Surface energy and mean nearest-neighbour distance of films with (010) faces that contain oxygen, calculated values

Using MACE 0.3.16 with MACE-MPA-0+D3(BJ), the surface energy and mean nearest-neighbour distance were calculated for 12 films with (010) faces that contain oxygen, and the results are collected below.

\begin{tabular}{lrrrr}
\hline
crystal & crystal structure & film & surface energy (J/m²) & mean nearest-neighbour distance (Å) \\
\hline
ZnCdO2(010) & Pmc2\_1 & 6.1 Å & 0.926 & 1.9938 \\
LaNbO4(010) & C2/c & 17.1 Å & 1.166 & 1.9793 \\
LaSbO4(010) & Pbcn & 6.5 Å & 1.279 & 2.0140 \\
YTaO4(010) & C2/c & 11.1 Å & 1.496 & 1.9498 \\
NaNO2(010) & Imm2 & 8.1 Å & 0.561 & 1.5425 \\
TiVO4(010) & Pmn2\_1 & 7.4 Å & 0.868 & 1.8448 \\
LaTaO4(010) & Cmc2\_1 & 15.0 Å & 0.991 & 2.0306 \\
SiGeN2O(010) & Cc & 8.4 Å & 1.923 & 1.6856 \\
Ge2N2O(010) & Cmc2\_1 & 11.6 Å & 1.677 & 1.7859 \\
SnSiO4(010) & Cmmm & 9.7 Å & 1.574 & 1.8576 \\
MgZnO2(010) & C2/m & 7.5 Å & 2.178 & 2.0597 \\
GeSnO4(010) & Cmmm & 13.3 Å & 1.359 & 1.9465 \\
\hline
\end{tabular}

The highest surface energy in the table belongs to MgZnO2(010) (2.178 J/m²). The lowest belongs to NaNO2(010) (0.561 J/m²). No clear relation between mean nearest-neighbour distance and surface energy is evident in this table.